The values in the table are computed ones: the mean nearest-neighbour distance, longitudinal speed of sound and Poisson's ratio of 11 crystals of space group Pm, from PET-OMAD-S runs in UPET 0.3.1.

| crystal | mean nearest-neighbour distance (Å) | longitudinal speed of sound (km/s) | Poisson's ratio |
|---|---|---|---|
| Mg3CdTe4 | 2.79 | 3.48 | 0.355 |
| Ba3SrBr2N2 | 2.85 | 3.58 | 0.281 |
| Mg2Cd2HgSe4S | 2.56 | 3.67 | 0.374 |
| Al2Ga3In5Sb10 | 2.71 | 3.72 | 0.279 |
| GaIn3As3N | 2.32 | 4.28 | 0.304 |
| ScRh6Te2C2 | 2.17 | 4.38 | 0.399 |
| AlGaSbAs | 2.51 | 4.58 | 0.256 |
| ZrNbPd2Si4 | 2.50 | 5.53 | 0.369 |
| Si7Pb | 2.38 | 5.82 | 0.263 |
| HfTi3Si2Ge2 | 2.53 | 5.95 | 0.252 |
| Si7C | 2.13 | 8.46 | 0.256 |

The highest longitudinal speed of sound belongs to Si7C (8.46 km/s), the lowest longitudinal speed of sound to Mg3CdTe4 (3.48 km/s). The mean nearest-neighbour distance and the longitudinal speed of sound broadly run against each other here. Where the mean nearest-neighbour distance is larger, the longitudinal speed of sound is mostly lower.

The tendency does not hold for HfTi3Si2Ge2 and GaIn3As3N. The mean nearest-neighbour distance of HfTi3Si2Ge2 is larger, 2.53 Å compared with 2.32 Å, but its longitudinal speed of sound, 5.95 km/s, is higher than that of GaIn3As3N, 4.28 km/s. Averaged over the 4 crystals that contain silicon, the longitudinal speed of sound is 6.44 km/s. For the remaining crystals the average is 3.96 km/s.